The table below lists the minimum direct gaps of 7 crystals that contain tellurium, as they were calculated with PBE+D3 in GPAW 26.7.0. Relaxation of the crystal structures had been carried out earlier, with r2SCAN+D3(BJ). No calculation was needed for the mean atomic mass, which was obtained from the formula of each crystal.

| crystal | structure | minimum direct gap (eV) | mean atomic mass (u) |
|---|---|---|---|
| GaIn3Te2S2 | P3m1 | 0.5 | 92 |
| In8Te3Se3S2 | Pm | 0.3 | 100 |
| In6Te2Se3S | Cm | 0.5 | 101 |
| Ga4TeSe3 | Cm | 0.7 | 80 |
| BiSbTe2Se | P2_1/m | 0.2 | 133 |
| GaTeCl | Pnnm | 2.3 | 78 |
| Al8Te3Se3S2 | Pm | 1.0 | 56 |

As a tendency, the mean atomic mass decreased across the table as the minimum direct gap increased. An exception was found in In6Te2Se3S and In8Te3Se3S2. Although the minimum direct gap was larger for In6Te2Se3S (0.5 eV) than for In8Te3Se3S2 (0.3 eV), the mean atomic mass of In6Te2Se3S was higher: 101 u against 100 u.

Of all the crystals listed, GaTeCl had the largest minimum direct gap and BiSbTe2Se the smallest. The mean minimum direct gap was 1.2 eV for the 3 crystals that contain gallium and 0.5 eV for the others.